### Maximum zone-centre phonon frequency without LO shift and basal-plane phonon-limited resistivity at 300 K in crystals that contain rhodium

None of the numbers in this table were measured. They are the maximum zone-centre phonon frequency without LO shift and basal-plane phonon-limited resistivity at 300 K of 9 crystals that contain rhodium, computed with PBEsol in the unnamed plane-wave code.

```
crystal   structure  max. phonon at Γ, no LO shift (cm⁻¹)  basal-plane phonon-limited resistivity at 300 K (μΩ cm)
Al3Rh2Ru     P4/mmm                                   397                                                     5.55
RhRu           R-3m                                   216                                                     5.89
RhRu          P-3m1                                   275                                                     7.82
NbCo2Rh      P4/mmm                                   251                                                    11.08
TaRh6Mo       P-6m2                                   252                                                    13.27
Al4CuRh        I422                                   354                                                    13.64
TaAl2Rh      P4/mmm                                   362                                                    15.09
Ta2CuRh      I4/mmm                                   208                                                    21.58
Al5RhWMo     P4/mmm                                   368                                                    60.67
```

The basal-plane phonon-limited resistivity at 300 K does not appear to follow the maximum zone-centre phonon frequency without LO shift in any clear way for this set of crystals. Compare TaAl2Rh and Al5RhWMo. Their maximum zone-centre phonon frequency without LO shift hardly differs, at 362 cm⁻¹ and 368 cm⁻¹, while their basal-plane phonon-limited resistivity at 300 K is clearly apart, at 15.09 μΩ cm and 60.67 μΩ cm.